Below are the minimum direct gap and density of 13 crystals that contain magnesium. They were calculated, not measured. The method was r2SCAN, and the program was VASP.

| crystal | minimum direct gap (eV) | density (g/cm³) |
|---|---|---|
| MgPbSe2 (R-3m) | 1.422 | 6.494 |
| MgHg4S5 (I-4) | 0.565 | 6.461 |
| Mg6TeSO12 (R-3) | 3.865 | 4.029 |
| MgCu2GeTe4 (I-4) | 0.276 | 5.359 |
| CaMg2CdS4 (Cm) | 3.110 | 2.700 |
| MgHgTe2 (R3m) | 0.597 | 5.758 |
| MgZnO2 (Pna2_1) | 2.714 | 4.274 |
| MgSiSb2O8 (Amm2) | 1.781 | 4.702 |
| Mg3SiGe2N6 (C2/m) | 3.511 | 5.043 |
| MgO (rock salt) | 5.728 | 3.626 |
| Mg2PbSe3 (P-3m1) | 1.853 | 5.840 |
| Mg4PCl5 (P-62m) | 3.445 | 2.094 |
| MgZn4CdO6 (P2/m) | 1.646 | 6.637 |

Crystals with a higher density mostly have a smaller minimum direct gap. An exception appears with MgZn4CdO6 and MgCu2GeTe4. With 6.637 g/cm³, MgZn4CdO6 has the higher density, while MgCu2GeTe4 has 5.359 g/cm³. The minimum direct gap of MgZn4CdO6, 1.646 eV, is larger than the 0.276 eV of MgCu2GeTe4. The highest density in the table belongs to MgZn4CdO6, with 6.637 g/cm³. The lowest belongs to Mg4PCl5, with 2.094 g/cm³.

Limitation: the calculations say nothing about whether the crystals can be made. Some exist only on paper.